Table of formation energy, volume per atom and density for crystals that contain indium

For 17 crystals that contain indium, the formation energy, volume per atom and density were computed with r2SCAN using the unnamed code, and the results are given in the table. The mean atomic mass is not a calculated result but follows directly from the chemical formula.

\begin{tabular}{lrrrrr}
\hline
crystal & structure & mean atomic mass (u) & formation energy (eV/atom) & volume per atom (Å³) & density (g/cm³) \\
\hline
Al2InB3Sb6 & Cm & 77.6 & 0.2802 & 24.5 & 5.3 \\
AlIn & CsCl type & 70.9 & 0.2563 & 21.7 & 5.4 \\
InBi & R-3m & 161.9 & 0.1335 & 29.5 & 9.1 \\
AlIn3PN3 & P3m1 & 55.6 & -0.2613 & 16.4 & 5.6 \\
Al2In2Sb3As & Cmm2 & 90.5 & -0.2888 & 30.4 & 4.9 \\
In3Ag5O4 & P2 & 79.0 & -0.3514 & 18.9 & 7.0 \\
In6SbAs5 & Pm & 98.8 & -0.3534 & 29.6 & 5.5 \\
AlGa2InAs3N & Cm & 65.0 & -0.3902 & 20.7 & 5.2 \\
YGa2InN4 & Cm & 49.9 & -0.4831 & 11.9 & 7.0 \\
Cs2InCuCl6 & Fm-3m & 65.7 & -1.6393 & 26.7 & 4.1 \\
YSc3InN5 & Imm2 & 40.9 & -1.6497 & 12.3 & 5.5 \\
In2Pb3O5F2 & I4/mmm & 80.8 & -1.7036 & 15.7 & 8.5 \\
In2CdSiO6 & P-6m2 & 46.6 & -1.7115 & 12.7 & 6.1 \\
Sc4InN5 & I4/mmm & 36.5 & -1.7202 & 11.6 & 5.2 \\
MgIn4CdO8 & F-43m & 51.7 & -1.9059 & 13.4 & 6.4 \\
LuGaIn2O6 & P-6m2 & 57.0 & -2.3000 & 12.8 & 7.4 \\
HfTiInCuO6 & R3 & 50.1 & -2.5477 & 11.7 & 7.1 \\
\hline
\end{tabular}

A larger volume per atom tends to go with a higher formation energy, although the relation is not strict. The tendency does not hold for Cs2InCuCl6 and AlIn3PN3: Cs2InCuCl6 has the larger volume per atom of the two, 26.7 Å³ against 16.4 Å³, but its formation energy, -1.6393 eV/atom, is lower than that of AlIn3PN3, -0.2613 eV/atom. The comparison of Al2In2Sb3As with Al2InB3Sb6 also runs against the tendency. With a volume per atom of 30.4 Å³, compared with 24.5 Å³ for Al2InB3Sb6, Al2In2Sb3As has the larger volume per atom of the two, but its formation energy is lower: -0.2888 eV/atom against 0.2802 eV/atom. A mean formation energy of -0.0808 eV/atom is found for the 5 crystals that contain aluminium, against -1.3527 eV/atom for all others in the table.